Calculations with rigid-ion Morse in LAMMPS 22 Jul 2025 supplied the surface energy and mean nearest-neighbour distance shown here for 13 films with (110) faces.

```
crystal       crystal structure    film  surface energy (J/m²)  mean nearest-neighbour distance (Å)
CaO(110)              rock salt   5.1 Å                  1.484                               2.3540
Mg3ZnO4(110)             P4/mmm   8.5 Å                  1.079                               2.0964
MgO(110)              rock salt  15.0 Å                  2.017                               2.0852
MgZnO2(110)              P4/mmm   4.2 Å                  1.042                               2.0838
MgZn4O5(110)             I4/mmm   4.3 Å                  1.013                               2.0784
LiCuO(110)               I4/mmm  12.0 Å                  0.316                               1.8956
ZrTiO4(110)              Pmc2_1   7.1 Å                  0.816                               1.8859
GeO2(110)                rutile  15.7 Å                  1.925                               1.8469
Li2GeO3(110)             Cmc2_1  14.3 Å                  0.870                               1.7789
Zn2GeO4(110)              I-42d   5.0 Å                  1.513                               1.7649
SiGeO4(110)              I4_1md   8.7 Å                  1.868                               1.7113
Zn2SiO4(110)              I-42d   5.0 Å                  1.377                               1.6826
TiSiO4(110)              I4_1md   6.6 Å                  1.516                               1.6777
```

CaO(110) has the largest mean nearest-neighbour distance in the table, at 2.3540 Å, and TiSiO4(110) the smallest, at 1.6777 Å. No clear relation between mean nearest-neighbour distance and surface energy appears in this table.